### Table of density, Fermi velocity and volume per atom for elemental crystals

This table covers 9 elemental crystals. Its columns hold the density, Fermi velocity and volume per atom, which we obtain from PBE+D3 calculations in Quantum ESPRESSO 7.5.

```
crystal  structure  density (g/cm³)  mean Fermi velocity (×10⁵ m/s)  volume per atom (Å³)
Se            C2/m            5.816                             6.1                  22.5
Sr             hcp            2.677                             2.6                  54.4
Cu             hcp            9.344                            10.0                  11.3
Ag            R-3m           10.563                            13.0                  17.0
Ag             bcc           10.503                            13.7                  17.1
Sb             fcc            7.579                            13.8                  26.7
Cu             bcc            9.375                            10.9                  11.3
Cu             fcc            9.373                            10.9                  11.3
Ag             fcc           10.606                            14.2                  16.9
```

The Fermi velocity is highest for Ag (fcc) and lowest for Sr: 14.2 ×10⁵ m/s against 2.6 ×10⁵ m/s. The Fermi velocity and the density mostly go up together in this table. The tendency fails for Sb against Cu (bcc): the Fermi velocity of Sb is higher (13.8 ×10⁵ m/s versus 10.9 ×10⁵ m/s), and still its density is lower (7.579 g/cm³ versus 9.375 g/cm³). The 3 crystals that contain silver have a mean Fermi velocity of 13.6 ×10⁵ m/s, while the others average 9.1 ×10⁵ m/s.